Calculated outward shift of the neighbours and maximum shift of a host atom of point defects in crystals that contain aluminium

Scope: 14 point defects in crystals that contain aluminium. Quantities: outward shift of the neighbours and maximum shift of a host atom. Method: PET-OMat-S+D3(BJ), run in UPET 0.3.1.

| crystal | crystal structure | defect | mean outward shift of neighbours (Å) | max. shift of a host atom (Å) |
|---|---|---|---|---|
| Al4Ga2As3P3 | Pm | Ga-on-Al antisite (site 1 of 4), cell of 24 atoms | 0.01 | 0.014 |
| AlInSbAs | Pmm2 | As-on-In antisite, cell of 32 atoms | −0.02 | 0.071 |
| Sc2AlInN4 | R-3m | N vacancy (next to 3 In and 3 Sc), cell of 31 atoms | −0.01 | 0.080 |
| Al5In2As7 | I-4m2 | Al-on-As antisite (site 4 of 4), cell of 28 atoms | 0.10 | 0.108 |
| AlBN2 | P3m1 | B-on-N antisite (next to 1 Al and 3 B), cell of 36 atoms | 0.07 | 0.137 |
| AlBPN | P-6m2 | B-on-P antisite, cell of 36 atoms | −0.15 | 0.152 |
| AlInAsP | P3m1 | Al-on-In antisite (site 3 of 3), cell of 36 atoms | −0.15 | 0.166 |
| AlGaIn2O6 | P-6m2 | Al-on-In antisite, cell of 40 atoms | −0.19 | 0.193 |
| GaAlAs2 | R3m | Al vacancy, cell of 27 atoms | −0.27 | 0.281 |
| Al3GaB2N6 | Cm | N vacancy (site 6 of 6), cell of 35 atoms | 0.25 | 0.325 |
| Al2Se3 | R3 | Se vacancy (site 3 of 4), cell of 39 atoms | −0.31 | 0.336 |
| AlGaInP3 | Imm2 | In vacancy, cell of 29 atoms | −0.41 | 0.484 |
| Al2SbAs | P-4m2 | Sb vacancy, cell of 31 atoms | −0.46 | 0.668 |
| GaAlSb2 | P3m1 | Sb vacancy (site 1 of 6), cell of 35 atoms | −0.48 | 0.702 |

The maximum shift of a host atom and the outward shift of the neighbours tend to move in opposite directions. Where the maximum shift of a host atom is larger, the outward shift of the neighbours is mostly smaller. The tendency does not hold for the N vacancy in Al3GaB2N6 and the As-on-In antisite in AlInSbAs. Although the N vacancy in Al3GaB2N6 has the larger maximum shift of a host atom, 0.325 Å against 0.071 Å, its outward shift of the neighbours of 0.25 Å is larger than the −0.02 Å of the As-on-In antisite in AlInSbAs.